Results for crystals of three elements: volume per atom, elastic constant C11, density and elastic constant C12

This entry records the volume per atom, elastic constant C11, density and elastic constant C12 of 13 crystals of three elements. The values came from PET-MAD-S 1.6 calculations run in UPET 0.3.1.

```
crystal                    volume per atom (Å³)  C11 (GPa)  density (g/cm³)  C12 (GPa)
Cd4HgTe5 (I-4)                            35.26      47.30            6.067       30.6
In5TlBi6 (P-4m2)                          30.77      52.07            9.139       42.4
Y4Te2Se (R-3m)                            29.24      88.60            5.596       27.7
In2AuSb3 (P-3m1)                          26.75      60.61            8.193       46.4
CdSiPb (P6_3/mmc)                         23.45      23.16            8.206      102.1
Al4AsP3 (R3m)                             21.10     146.27            2.713       46.7
Mg3ZnSe4 (R-3m)                           20.13     122.32            4.684       45.7
CsW2N6 (Fd-3m)                            17.70     110.17            6.094       88.8
In5AsN4 (R3m)                             17.61     167.32            6.648       86.2
SrNbO3 (cubic perovskite)                 13.18     362.44            5.760       88.4
TiVC (R3m)                                11.99     332.22            5.118       86.4
HfTa2N3 (P-3m1)                           10.99     380.12           14.666      164.8
Ti2VC3 (I4/mmm)                            9.83     456.69            5.141      156.3
```

The highest elastic constant C11 in the table was found for Ti2VC3, at 456.69 GPa. The lowest elastic constant C11 was that of CdSiPb, at 23.16 GPa. Crystals with a larger volume per atom mostly had a lower elastic constant C11.

In5TlBi6 and CdSiPb were one exception. Although In5TlBi6 had the larger volume per atom (30.77 Å³, against 23.45 Å³ for CdSiPb), its elastic constant C11 of 52.07 GPa was higher than the 23.16 GPa of CdSiPb. Another exception was found for Al4AsP3 and CsW2N6. Al4AsP3 showed a larger volume per atom than CsW2N6, 21.10 Å³ against 17.70 Å³, while its elastic constant C11 was higher, 146.27 GPa against 110.17 GPa.